Elastic constant C12 and Poisson's ratio computed for crystals that contain vanadium

Below are elastic constant C12 and Poisson's ratio of 21 crystals that contain vanadium. All values were calculated with PBEsol using the unnamed plane-wave code.

| crystal | C12 (GPa) | Poisson's ratio |
|---|---|---|
| Nb2VCN2 (P-6m2) | 208.38 | 0.245 |
| V4SiC3 (P6_3/mmc) | 162.63 | 0.242 |
| VAu (P4/nmm) | 194.06 | 0.399 |
| VW3N4 (P-6m2) | 197.39 | 0.271 |
| HfVSiC (P4/mmm) | 136.09 | 0.278 |
| V2AlN (P6_3/mmc) | 70.42 | 0.209 |
| V2Ru3Ge2 (R3m) | 178.13 | 0.336 |
| Ta2VWC2 (P3m1) | 168.36 | 0.280 |
| TaV6 (I4/mmm) | 148.58 | 0.411 |
| VRuGe2 (Heusler) | 136.06 | 0.416 |
| V8Au (I4/mmm) | 158.88 | 0.345 |
| HfNbV2N4 (P4/mmm) | 234.45 | 0.259 |
| TaVN (P4/nmm) | 239.94 | 0.267 |
| Ti7VC4 (R3m) | 98.63 | 0.292 |
| TaVAl6 (P4/mmm) | 100.41 | 0.181 |
| NbVO4 (I4_1md) | 41.93 | 0.302 |
| Ti2VCN2 (P3m1) | 151.85 | 0.221 |
| TiVC2 (P4/mmm) | 191.65 | 0.205 |
| V6AlSn (Pm-3) | 142.87 | 0.435 |
| HfV2C3 (P-3m1) | 158.99 | 0.211 |
| V2FeW (Heusler) | 149.07 | 0.297 |

V6AlSn has the highest Poisson's ratio in the table, 0.435, and TaVAl6 the lowest, 0.181. The elastic constant C12 and the Poisson's ratio do not follow each other in any clear way here. The elastic constant C12 barely differs between Ti7VC4 (98.63 GPa) and TaVAl6 (100.41 GPa). The Poisson's ratio does: 0.292 against 0.181.